Results for single layers: effective hole mass and band gap

Here are the effective hole mass and band gap of 15 single layers. None of these values is taken from experiment: each comes from my own PBE calculation in Quantum ESPRESSO.

| crystal | hole mass (mₑ) | band gap (eV) |
|---|---|---|
| NiI2 | 0.53 | 0.3 |
| MnBi2Te2Se2 | 0.26 | 0.6 |
| Zr2SeS3 | 0.23 | 0.8 |
| La2MnTe2Se2 | 0.48 | 0.9 |
| In2NCl | 0.21 | 0.9 |
| Bi2Te3 | 0.56 | 0.9 |
| Bi4TeS5 | 1.06 | 1.0 |
| Bi2TeSeS | 0.62 | 1.2 |
| MnI2 | 0.55 | 1.2 |
| SiPS3 | 0.68 | 1.5 |
| Ga2NCl | 0.47 | 2.2 |
| GaN | 1.23 | 2.2 |
| GePbO2 | 1.85 | 2.4 |
| Al2NCl | 1.23 | 2.5 |
| MgCl2 | 1.02 | 6.0 |

In most cases, the crystal with the larger effective hole mass also has the larger band gap. The tendency does not hold for Bi4TeS5 and Ga2NCl: although the effective hole mass of Bi4TeS5 (1.06 mₑ) is larger than that of Ga2NCl (0.47 mₑ), the band gap of Bi4TeS5 (1.0 eV) is smaller than that of Ga2NCl (2.2 eV). The effective hole mass is largest for GePbO2, with 1.85 mₑ, and smallest for In2NCl, with 0.21 mₑ. I average the effective hole mass separately: 0.40 mₑ for the 4 crystals that contain selenium, and 0.85 mₑ for the rest.